Computed density and minimum optical phonon frequency of crystals of two elements

For 16 crystals of two elements we calculated the density and minimum optical phonon frequency with CHGNet 0.3.0 in the chgnet package, and the results are gathered in the table below. Unlike the other columns, the mean atomic mass comes straight from the formula rather than from the calculations.

| crystal | structure | density (g/cm³) | mean atomic mass (u) | min. optical phonon at Γ (cm⁻¹) |
|---|---|---|---|---|
| LuCo2 | cubic Laves | 11.17 | 97.61 | 62.00 |
| HfO2 | P4_2/mnm | 9.16 | 70.16 | 81.31 |
| Ni3Se2 | R32 | 7.29 | 66.80 | 95.04 |
| In2S3 | R-3 | 4.55 | 65.16 | -26.52 |
| MnFe | CsCl type | 8.44 | 55.39 | 91.09 |
| RuP2 | Pnnm | 6.00 | 54.34 | -116.44 |
| SiGe | P2_1/m | 3.79 | 50.36 | 40.28 |
| SnO2 | P4_2/mnm | 6.62 | 50.24 | 95.52 |
| ZnS | NiAs type | 4.82 | 48.72 | -101.34 |
| TiCl2 | fluorite | 3.32 | 39.59 | -172.58 |
| Si7Sn | R3 | 3.22 | 39.41 | 90.48 |
| MnSi2 | I4/mcm | 4.95 | 37.04 | -77.89 |
| GeO2 | P4_2/mnm | 5.95 | 34.88 | 148.01 |
| LiAl3 | Cu3Au type | 2.24 | 21.97 | 149.11 |
| YB6 | Pm-3m | 3.70 | 21.97 | -146.36 |
| TiH2 | fluorite | 3.84 | 16.63 | 599.08 |

The highest minimum optical phonon frequency in the table belongs to TiH2 (599.08 cm⁻¹), and the lowest to TiCl2 (-172.58 cm⁻¹). No clear trend links the mean atomic mass to the minimum optical phonon frequency in the data shown here. A negative number in the frequency column stands for an imaginary phonon frequency, so a structure that shows one is not stable in this form.